Minimum direct gap, volume per atom and lattice parameter c of crystals with the wurtzite structure

What follows are calculated minimum direct gap, volume per atom and lattice parameter c for 8 crystals with the wurtzite structure. I did the calculations in CP2K 2026.2 at the PBE+D3 level.

| crystal | minimum direct gap (eV) | volume per atom (Å³) | c (Å) |
|---|---|---|---|
| CdSe | 0.61 | 28.87 | 7.094 |
| InP | 0.53 | 26.11 | 6.879 |
| LiBr | 4.94 | 24.23 | 6.594 |
| LiCl | 6.00 | 20.09 | 6.168 |
| BP | 2.79 | 11.56 | 5.279 |
| GaN | 1.71 | 11.72 | 5.243 |
| LiF | 7.66 | 10.02 | 4.787 |
| BN | 8.24 | 5.93 | 4.215 |

I get the largest volume per atom for CdSe (28.87 Å³) and the smallest volume per atom for BN (5.93 Å³). I see a general trend: a larger lattice parameter c usually comes with a larger volume per atom. One case that goes against this is BP and GaN: BP has the larger lattice parameter c of the two (5.279 Å against 5.243 Å), yet its volume per atom of 11.56 Å³ is smaller than the 11.72 Å³ of GaN.